The table lists volume per atom and band gap for 18 crystals that contain barium, calculated with PBEsol in VASP.

```
crystal        structure  volume per atom (Å³)  band gap (eV)
Ba2TiVO6          P4/mmm                  12.2           0.00
Ba2Ni5Ge4           C2/m                  18.6           0.00
BaMnTeS             Pmm2                  28.0           0.00
Ba2TiNbS6          P-3m1                  22.4           0.00
BaRu2P2           I4/mmm                  19.2           0.00
BaSi2          CdI2 type                  24.4           0.00
BaSrPt2P2          P-3m1                  22.6           0.00
Ba4BiSb             I4mm                  42.6           0.00
Ba2IrBiO6          Fm-3m                  15.2           0.00
BaFe3O4             Cmmm                  14.6           0.00
BaIn2Si2            P4mm                  30.9           0.00
Ba4HfNb2SnO12     P4/mmm                  13.9           0.00
BaNbPO2           P4/mmm                  16.9           0.00
BaW2S6              C2/m                  24.3           0.56
RbBa4Sb3O         I4/mcm                  36.2           0.85
BaNa4S2I2         P4/mmm                  33.6           1.86
Ba3LaTa3O12          R3m                  13.8           3.20
Ba2HI2F           P2_1/m                  27.5           3.24
```

No clear link between band gap and volume per atom appears in these data. Volume per atom is largest for Ba4BiSb, at 42.6 Å³, and smallest for Ba2TiVO6, at 12.2 Å³. Similar band gap does not mean similar volume per atom. Ba3LaTa3O12: 3.20 eV, 13.8 Å³. Ba2HI2F: 3.24 eV, 27.5 Å³.